For 14 crystals of two elements, the volume per atom and density were calculated with BLYP+D4, using VASP. The table collects the results. Mean atomic masses are given by the formula of each crystal and are not results of the calculations.

\begin{tabular}{lrrrr}
\hline
crystal & structure & volume per atom (Å³) & density (g/cm³) & mean atomic mass (u) \\
\hline
CaSe & zinc blende & 34.68 & 2.85 & 59.52 \\
BN & wurtzite & 5.89 & 3.50 & 12.41 \\
VS2 & CdI2 type & 16.94 & 3.76 & 38.35 \\
GaP & wurtzite & 20.18 & 4.14 & 50.35 \\
CdS & wurtzite & 25.72 & 4.66 & 72.23 \\
CdTe & zinc blende & 35.35 & 5.64 & 120.00 \\
FeO & rock salt & 9.91 & 6.02 & 35.92 \\
GaN & zinc blende & 11.47 & 6.06 & 41.87 \\
AlNi & CsCl type & 11.63 & 6.12 & 42.84 \\
TaSe2 & CdI2 type & 22.25 & 8.43 & 112.96 \\
HgTe & rock salt & 28.81 & 9.46 & 164.09 \\
WC & Cmmm & 11.90 & 13.66 & 97.93 \\
MnPt & P4/mmm & 15.12 & 13.73 & 125.01 \\
FePt & P4/mmm & 14.01 & 14.87 & 125.46 \\
\hline
\end{tabular}

The density ranges from 2.85 g/cm³ for CaSe to 14.87 g/cm³ for FePt. As a rule, though not without exceptions, a higher mean atomic mass goes with a higher density in this table. The tendency does not hold for CaSe and FeO. The mean atomic mass of CaSe is higher (59.52 u against 35.92 u), but its density is lower (2.85 g/cm³ against 6.02 g/cm³). Volume per atom: 34.68 Å³ for CaSe, 9.91 Å³ for FeO. This explains why CaSe is less dense than FeO even with the heavier atoms, because density is mass per atom divided by volume per atom.